Computed band gap, mean nearest-neighbour distance, surface energy and ionisation energy for films that contain chlorine

We calculated the band gap, mean nearest-neighbour distance, surface energy and ionisation energy of 15 films that contain chlorine using r2SCAN as implemented in VASP. The table below collects the values.

```
crystal,crystal structure,film,band gap (eV),mean nearest-neighbour distance (Å),surface energy (J/m²),ionisation energy (eV)
Ba2PCl(11-20),R-3m,6.9 Å,0.852,3.11,0.69,2.90
TlCl(001),rock salt,15.8 Å,2.873,3.09,0.10,5.54
SrCaPCl(110),P4/mmm,6.1 Å,1.525,2.88,0.33,3.73
LaCl3(0001),P6_3/m,8.7 Å,4.328,2.81,0.38,7.45
InCl(001),Cmcm,13.4 Å,1.973,2.81,0.14,5.16
Cs2TeCl6(111),Fm-3m,12.0 Å,2.987,2.80,0.08,6.21
CsAgCl2(001),Cmcm,8.3 Å,3.291,2.79,0.18,5.64
NaCl(001),rock salt,8.4 Å,5.941,2.77,0.20,7.04
Cs2NaInCl6(110),Fm-3m,11.1 Å,3.571,2.75,0.24,7.14
BaClF(100),P4/nmm,8.7 Å,5.894,2.75,0.48,6.60
CaBrCl(110),P2/m,7.1 Å,5.228,2.71,0.30,7.32
CsCrCl3(100),C2/m,6.2 Å,0.844,2.62,0.14,3.54
Rb2CuBr2Cl2(001),Cmce,3.6 Å,1.220,2.58,0.15,6.02
CsGeCl3(11-20),R3m,3.9 Å,3.932,2.57,0.12,5.92
MgCdAsCl(11-20),P3m1,6.6 Å,0.988,2.49,0.33,5.23
```

Broadly, the crystals with the higher ionisation energies were also those with the larger band gaps. The tendency did not hold for LaCl3(0001) and NaCl(001). Although LaCl3(0001) had the higher ionisation energy, 7.45 eV against 7.04 eV, its band gap was smaller (4.328 eV against 5.941 eV).